Results of a calculation of density, longitudinal speed of sound and elastic constant C13 for crystals that contain carbon

The following table gives calculated values of density, longitudinal speed of sound and elastic constant C13 for 7 crystals that contain carbon. The calculations were carried out in MACE 0.3.16 at the MACE-MPA-0 level.

<table>
<tr><th>crystal</th><th>density (g/cm³)</th><th>longitudinal speed of sound (km/s)</th><th>C13 (GPa)</th></tr>
<tr><td>Hf5P4C (R-3m)</td><td>10.330</td><td>4.9</td><td>100</td></tr>
<tr><td>Zr5As3C2 (R-3m)</td><td>6.821</td><td>6.2</td><td>114</td></tr>
<tr><td>ZrMoCN (P3m1)</td><td>7.597</td><td>7.0</td><td>169</td></tr>
<tr><td>Zr2Hf3CN4 (R3m)</td><td>10.860</td><td>6.5</td><td>175</td></tr>
<tr><td>Ti2NbCN2 (P3m1)</td><td>6.223</td><td>8.9</td><td>192</td></tr>
<tr><td>TaNb2CN2 (P3m1)</td><td>10.072</td><td>7.1</td><td>202</td></tr>
<tr><td>VMnC2 (P-6m2)</td><td>6.223</td><td>8.2</td><td>203</td></tr>
</table>

The elastic constant C13 of VMnC2, 203 GPa, is the highest in the set, whereas that of Hf5P4C, 100 GPa, is the lowest. A general tendency emerges from the data, in that a higher elastic constant C13 is usually found in crystals with a higher longitudinal speed of sound. An exception to the trend appears when ZrMoCN is compared with Zr2Hf3CN4. The longitudinal speed of sound of ZrMoCN, 7.0 km/s, is higher than that of Zr2Hf3CN4, 6.5 km/s, and still its elastic constant C13 is lower, 169 GPa against 175 GPa. The 4 crystals that contain nitrogen have a mean elastic constant C13 of 184 GPa, while the remaining crystals average 139 GPa.